### Crystals of space group I4/mmm compared by effective electron mass, volume per atom and density

The effective electron mass, volume per atom and density of 16 crystals of space group I4/mmm were calculated with PBEsol, using Quantum ESPRESSO, and are collected in the table.

```
crystal	electron mass (mₑ)	volume per atom (Å³)	density (g/cm³)
K2MgI4	0.655	40.637	3.562
Ba4As2O	0.206	32.045	5.294
Cs2AlInBr2Cl4	0.384	31.412	3.749
K2Na2I2O	0.307	30.096	3.106
K2Na2Br2O	0.363	27.438	2.594
K2Na2Cl2O	0.435	25.846	1.937
La2TeO2	0.536	21.537	6.745
RbCuO	0.458	21.159	4.317
Rb2HgF4	0.646	20.599	5.154
Li2GeN2	0.415	14.355	2.650
K2SrNb2O7	0.422	14.213	4.514
Li2SiN2	0.338	13.631	1.705
Ba4ZrHfTi2O12	0.613	13.546	6.783
Y2GaN3	0.237	13.072	6.130
Na2BeO2	0.428	12.899	2.240
Li3AsO4	0.982	8.329	3.981
```

Of all the entries, Li3AsO4 has the largest effective electron mass, at 0.982 mₑ. The smallest is that of Ba4As2O, at 0.206 mₑ. No consistent trend connects the volume per atom with the effective electron mass in the table.